## Distance to the site's neighbours, maximum gap near the Fermi level and change in volume per atom across point defects in crystals that contain hafnium

The table below lists the distance to the site's neighbours, maximum gap near the Fermi level and change in volume per atom of 8 point defects in crystals that contain hafnium, all calculated with PBE in SIESTA 5.4.2.

| crystal | crystal structure | defect | mean distance to neighbours (Å) | max. gap near the Fermi level (eV) | change in volume (%) |
|---|---|---|---|---|---|
| HfO2 | P4_2/nmc | 12.5% F | 2.2295 | 4.29 | 0.805 |
| HfSn3O8 | P2/m | 6.25% N | 2.1536 | 0.96 | 0.916 |
| HfZn2O4 | spinel | Y-doped, cell of 28 atoms | 2.1356 | 2.59 | 1.687 |
| HfSnPb2O6 | Amm2 | 16.7% N | 2.1856 | 1.21 | 1.781 |
| Zr3HfS8 | Pm | Y-doped, cell of 24 atoms | 2.7486 | 1.10 | 1.669 |
| HfGe2SnO8 | I-4 | 6.25% F | 2.1272 | 1.38 | 3.356 |
| Ba2HfPbO6 | P4/mmm | Sb-doped, cell of 40 atoms | 2.0694 | 0.67 | -0.345 |
| HfZnCu2S4 | I-4 | Co-doped, cell of 32 atoms | 2.2788 | 0.38 | -0.572 |

If you sort by distance to the site's neighbours, Y-doped Zr3HfS8 comes out on top with 2.7486 Å and Sb-doped Ba2HfPbO6 at the bottom with 2.0694 Å. If you compare the distance to the site's neighbours column with the change in volume per atom column, there is no clear pattern between them in this set. Although HfSn3O8 with 6.25% N and HfGe2SnO8 with 6.25% F nearly match in distance to the site's neighbours (2.1536 Å, 2.1272 Å), their change in volume per atom values of 0.916 % and 3.356 % are clearly apart.